### Point defects in crystals that contain selenium: computed distance to the site's neighbours and maximum gap near the Fermi level

The table lists 12 point defects in crystals that contain selenium. For each, it gives the distance to the site's neighbours and maximum gap near the Fermi level. The values were calculated with GFN1-xTB in tblite.

```
crystal    crystal structure                                                                 defect  mean distance to neighbours (Å)  max. gap near the Fermi level (eV)
W3MoSe4S4               P3m1                                             As-doped, cell of 36 atoms                             2.55                               0.267
WSeS                    P3m1                                                                 25% As                             2.52                               0.331
ZrSe2              CdI2 type  Cl-doped, +0.75% biaxial strain in the (0001) plane, cell of 27 atoms                             2.74                               0.364
ZrSeS                      –                                       P-doped, sheet, cell of 36 atoms                             2.57                               0.571
WMoSe2S2                P3m1                                              P-doped, cell of 36 atoms                             2.50                               0.691
MoSe2               P6_3/mmc     Ta-doped, −2% biaxial strain in the (0001) plane, cell of 24 atoms                             2.53                               0.773
W4Se3S5                 P3m1                                             Mo-doped, cell of 36 atoms                             2.49                               0.828
PtSe2                      –                                       I-doped, sheet, cell of 36 atoms                             2.91                               0.859
PtSeS                      –                                      Cl-doped, sheet, cell of 36 atoms                             2.64                               0.930
WSe2                       –                                       V-doped, sheet, cell of 36 atoms                             2.44                               1.014
WMoSe4                  Pmma                                              S-doped, cell of 24 atoms                             2.45                               1.212
MoSeS                      –                                      Cl-doped, sheet, cell of 36 atoms                             2.75                               1.371
```

Maximum gap near the Fermi level and distance to the site's neighbours showed no clear relation in this table. The largest maximum gap near the Fermi level belonged to Cl-doped MoSeS. It came to 1.371 eV. The smallest belonged to As-doped W3MoSe4S4, at 0.267 eV.